### Computed values of Fermi velocities for crystals of two elements

The following values of Fermi velocities were obtained from rev-vdW-DF2 calculations in Quantum ESPRESSO 7.5 for 12 crystals of two elements. The mean atomic masses are obtained from the formulas, not from the calculations.

| crystal | mean Fermi velocity (×10⁵ m/s) | mean atomic mass (u) |
|---|---|---|
| AsS (wurtzite) | 3.695 | 53.5 |
| NiTe (R-3m) | 5.914 | 93.1 |
| WN (WC type) | 7.046 | 98.9 |
| GaNi (CsCl type) | 6.935 | 64.2 |
| TiTe2 (R3m) | 2.552 | 101.0 |
| InCd3 (Cu3Au type) | 13.767 | 113.0 |
| TaSe2 (CdI2 type) | 5.240 | 113.0 |
| YC2 (I4/mmm) | 9.323 | 37.6 |
| SiC (WC type) | 10.544 | 20.0 |
| HgSe (Cmcm) | 5.794 | 139.8 |
| NiSe (wurtzite) | 3.731 | 68.8 |
| HgI (CsCl type) | 8.508 | 163.7 |

The highest Fermi velocity in the table belongs to InCd3, at 13.767 ×10⁵ m/s, and the lowest to TiTe2, at 2.552 ×10⁵ m/s. No clear connection between the Fermi velocity and the mean atomic mass can be seen among these crystals.